## Point defects in crystals that contain phosphorus compared by maximum shift of a host atom, defect formation energy and outward shift of the neighbours

The table below lists the maximum shift of a host atom, defect formation energy and outward shift of the neighbours of 14 point defects in crystals that contain phosphorus, calculated with PBEsol in VASP.

| crystal | crystal structure | defect | max. shift of a host atom (Å) | defect formation energy (eV) | mean outward shift of neighbours (Å) |
|---|---|---|---|---|---|
| Al2GaAsP2 | Imm2 | Al-on-Ga antisite, cell of 30 atoms | 0.01 | -0.3 | 0.00 |
| K4Na4AsPCl2 | Pm | Cl vacancy (site 2 of 2), cell of 23 atoms | 0.11 | 4.0 | 0.05 |
| Ga2InAs2P | Imm2 | Ga-on-P antisite, cell of 30 atoms | 0.11 | 2.0 | 0.04 |
| TlSbPBr | R3m | Tl-on-Sb antisite, cell of 28 atoms | 0.14 | 0.2 | 0.12 |
| In2SbP | P3m1 | Sb-on-In antisite (next to 3 P and 1 Sb), cell of 36 atoms | 0.18 | 1.3 | 0.10 |
| GaIn3P4 | P-43m | Ga vacancy, cell of 31 atoms | 0.20 | 4.4 | -0.20 |
| GaB4P5 | Cm | P-on-B antisite (site 4 of 4), cell of 30 atoms | 0.25 | 2.8 | 0.23 |
| In2AsP | P-4m2 | In-on-P antisite, cell of 32 atoms | 0.27 | 2.2 | 0.17 |
| AlGa2P2N | Imm2 | N vacancy, cell of 29 atoms | 0.31 | 2.5 | 0.11 |
| In2PN | R3m | P-on-In antisite (next to 1 N), cell of 28 atoms | 0.39 | -0.4 | -0.39 |
| Ga3Sb2P | P3m1 | Ga vacancy (next to 4 Sb), cell of 23 atoms | 0.40 | 1.7 | -0.38 |
| Ga2In2As3P | R3m | As vacancy (next to 4 Ga), cell of 31 atoms | 0.63 | 2.9 | -0.17 |
| AlGaSbP | R3m | Sb-on-Al antisite, cell of 28 atoms | 0.83 | 2.0 | 0.28 |
| Au2PbP2 | Cmcm | P vacancy, cell of 29 atoms | 1.62 | 2.3 | -0.01 |

Across these crystals, defect formation energy shows no clear dependence on maximum shift of a host atom. Maximum shift of a host atom ranges from 0.01 Å for the Al-on-Ga antisite in Al2GaAsP2 up to 1.62 Å for the P vacancy in Au2PbP2.

Energies are for neutral defects, with the pure elements as the source and sink of atoms.